Numerical results for crystals that contain arsenic: minimum direct gaps

Listed below are 10 crystals that contain arsenic with their minimum direct gaps, calculated in VASP at the G0W0@PBEsol level. The structures used here come from a prior relaxation with r2SCAN. The mean atomic mass is taken from the formula, not calculated.

| crystal | structure | minimum direct gap (eV) | mean atomic mass (u) |
|---|---|---|---|
| Cs3As | Fm-3m | 1.639 | 118 |
| AlInSbAs | Pmm2 | 0.625 | 85 |
| In4AsP3 | Pm | 0.785 | 78 |
| Ag3AsS4 | I-42m | 1.165 | 66 |
| AlInAsP | Pmm2 | 1.735 | 62 |
| Al3SbAs2 | Cm | 1.624 | 59 |
| Al4SbAsP2 | P-42m | 1.191 | 46 |
| CaBe2As2 | P-3m1 | 2.361 | 42 |
| Al4AsP3 | Pm | 2.521 | 34 |
| BAsO4 | I-4 | 8.150 | 25 |

Of all entries, BAsO4 has the largest minimum direct gap (8.150 eV) and AlInSbAs the smallest minimum direct gap (0.625 eV). In most cases, a higher mean atomic mass goes with a smaller minimum direct gap. The tendency does not hold for Cs3As compared with Ag3AsS4. Although the mean atomic mass of Cs3As is higher, at 118 u against 66 u, its minimum direct gap of 1.639 eV is larger than the 1.165 eV of Ag3AsS4.